### Results for crystals of space group Fm-3m: density, minimum direct gap and mean nearest-neighbour distance

Scope: 8 crystals of space group Fm-3m. Quantities: density, minimum direct gap and mean nearest-neighbour distance. Method: PBE+D3(BJ), run in CP2K 2026.2. Unlike the other columns, the mean atomic mass is fixed by the formula alone.

```
crystal     mean atomic mass (u)  density (g/cm³)  minimum direct gap (eV)  mean nearest-neighbour distance (Å)
Li3Sb                      35.65            3.656                      2.8                                 2.76
Cs2NaAlCl6                 52.85            3.201                      3.9                                 2.66
K3Sb                       59.76            2.718                      0.9                                 3.62
Cs3GaCl6                   68.12            3.216                      3.6                                 2.79
Cs3TlCl6                   81.58            3.435                      2.6                                 2.97
Rb3Sb                      94.54            3.700                      0.8                                 3.81
Cs2CdPbBr6                106.49            4.671                      2.5                                 3.05
Cs3Sb                     130.12            4.439                      1.2                                 3.98
```

Most crystals with a larger minimum direct gap show a smaller mean nearest-neighbour distance. Cs3GaCl6 departs from the tendency relative to Li3Sb: a larger minimum direct gap (3.6 eV against 2.8 eV) with a larger mean nearest-neighbour distance (2.79 Å against 2.76 Å). Of all entries, Cs3Sb has the largest mean nearest-neighbour distance (3.98 Å). The smallest belongs to Cs2NaAlCl6 (2.66 Å). Series with one element exchanged down a group: K3Sb 3.62 Å, Rb3Sb 3.81 Å, Cs3Sb 3.98 Å. The mean nearest-neighbour distance rises at each step.